# Calculated band gap and surface energy of films with (111) faces

For 12 films with (111) faces, the band gap and surface energy were calculated with PBEsol using GPAW 26.7.0, and the results are given below.

```
crystal        crystal structure    film  band gap (eV)  surface energy (J/m²)
In2Au(111)          antifluorite  15.1 Å          0.000                  0.686
Mg2OsH6(111)               Fm-3m   3.8 Å          3.794                  0.514
Pt(111)                      fcc   9.0 Å          0.000                  1.787
Fe3W(111)             Cu3Au type   6.2 Å          0.000                  3.125
Ca2OsH6(111)               Fm-3m   8.3 Å          2.727                  0.589
Cs2SnBr6(111)              Fm-3m  12.5 Å          1.536                  0.064
Mg2Ge(111)          antifluorite   7.3 Å          0.643                  0.646
PbF2(111)               fluorite  17.0 Å          4.053                  0.221
Li2S(111)           antifluorite   9.9 Å          3.539                  0.381
Rb2SnBr6(111)              Fm-3m   6.1 Å          1.704                  0.059
Ge(111)                    Pm-3m   7.7 Å          0.000                  0.817
Mg3Sn(111)            Cu3Au type   7.7 Å          0.000                  0.620
```

Crystals with a larger band gap tend to have a lower surface energy. Against this tendency, the surface energy of Mg2OsH6(111) (0.514 J/m²) is higher than that of Cs2SnBr6(111) (0.064 J/m²), even though the band gap of Mg2OsH6(111) (3.794 eV) is larger than that of Cs2SnBr6(111) (1.536 eV). Another exception is given by PbF2(111) and Rb2SnBr6(111). Although the band gap of PbF2(111) is larger than that of Rb2SnBr6(111) (4.053 eV against 1.704 eV), the surface energy of PbF2(111) is higher (0.221 J/m² against 0.059 J/m²).